This table gives calculated minimum direct gaps for 20 crystals that contain tellurium. The method is LDA, and the calculations were done in FLEUR. Relaxation of the structures was done earlier, using r2SCAN+rVV10. The mean atomic mass is not a calculated result. It follows from the chemical formula.

| crystal | minimum direct gap (eV) | mean atomic mass (u) |
|---|---|---|
| Mo2TeS3 (P3m1) | 0.90 | 69 |
| Ge4SnTe4Se (R3m) | 0.58 | 100 |
| MoTeSe (P6_3mc) | 1.21 | 101 |
| Ge2As2Te5 (P-3m1) | 0.38 | 104 |
| Sb2TeSe2 (R3m) | 0.45 | 106 |
| Pb4As2Te2S5 (R-3m) | 0.22 | 107 |
| Mo2Te3Se (P3m1) | 0.81 | 109 |
| Sn2TeSe (Pmn2_1) | 0.70 | 111 |
| ScGe2BiTe5 (P3m1) | 0.72 | 115 |
| MoTe2 (P-6m2) | 1.02 | 117 |
| MoTe2 (P6_3/mmc) | 0.99 | 117 |
| MoTe2 (R3m) | 1.07 | 117 |
| ScGeBiTe4 (R3m) | 0.85 | 120 |
| Ge2BiSbTe5 (P3m1) | 0.50 | 124 |
| WMo3Te8 (Imm2) | 0.95 | 124 |
| GeBiSbTe4 (R3m) | 0.47 | 131 |
| Ge2Bi2Te5 (P-3m1) | 0.62 | 133 |
| PbSb2Te4 (R-3m) | 0.25 | 137 |
| GeSnBi4Te8 (C2/m) | 0.49 | 146 |
| WTe2 (R3m) | 1.06 | 146 |

MoTeSe has the largest minimum direct gap in the table, 1.21 eV. The smallest minimum direct gap belongs to Pb4As2Te2S5, at 0.22 eV. Sorted by mean atomic mass, the crystals show no orderly pattern in their minimum direct gaps.